### Computed minimum direct gaps for crystals of four elements

Using VASP at the r2SCAN level, the minimum direct gaps were worked out for 10 crystals of four elements, as the table shows. The calculations started from structures that had already been relaxed with PBEsol. The average atomic mass came from the formula alone, not from the calculations.

| crystal | minimum direct gap (eV) | mean atomic mass (u) |
|---|---|---|
| Y2ZrPbO6 (R32) | 2.28 | 57 |
| Cs2TiAg2S4 (P4_2/mcm) | 2.08 | 73 |
| CsRbPt3S4 (Fmm2) | 1.87 | 104 |
| Al5InAg6O12 (P-31m) | 1.83 | 45 |
| KAgH2O2 (Pm) | 1.50 | 30 |
| Cs2SnPbI6 (P4/m) | 0.99 | 135 |
| AlInCu2Te4 (I-4) | 0.98 | 97 |
| TiZnIn2N4 (P-6m2) | 0.81 | 50 |
| ZnCdSnO4 (Imma) | 0.79 | 51 |
| SnPb4Te3S2 (C2/m) | 0.26 | 139 |

In this table, the minimum direct gap and the mean atomic mass showed no clear relation to each other. For the 3 crystals that contain tin, the average minimum direct gap was 0.68 eV. The remaining crystals averaged 1.62 eV.